Below we give the densities of states near the Fermi level for 8 crystals of space group R3m, as calculated with SCAN in VASP. All calculations use structures that we first relax with PBEsol. The mean atomic mass does not come from the calculations but follows directly from the formula.

\begin{tabular}{lrr}
\hline
crystal & mean atomic mass (u) & DOS within 0.2 eV of the Fermi level (states/eV per atom) \\
\hline
Si2C3 & 18.4 & 0.09 \\
Al4AsN3 & 28.1 & 0.10 \\
AlB3As2N2 & 29.7 & 0.06 \\
TaSi4C5 & 35.3 & 0.24 \\
NiS & 45.4 & 0.42 \\
GeSn3C4 & 59.6 & 0.16 \\
SiSn & 73.4 & 0.12 \\
ZnHgTeSe & 118.1 & 0.50 \\
\hline
\end{tabular}

The density of states near the Fermi level ranges from 0.06 states/eV per atom for AlB3As2N2 to 0.50 states/eV per atom for ZnHgTeSe. A higher mean atomic mass mostly goes with a higher density of states near the Fermi level in this set. The trend does not hold for SiSn and TaSi4C5. Although the mean atomic mass of SiSn is higher (73.4 u against 35.3 u), its density of states near the Fermi level is lower (0.12 states/eV per atom against 0.24 states/eV per atom).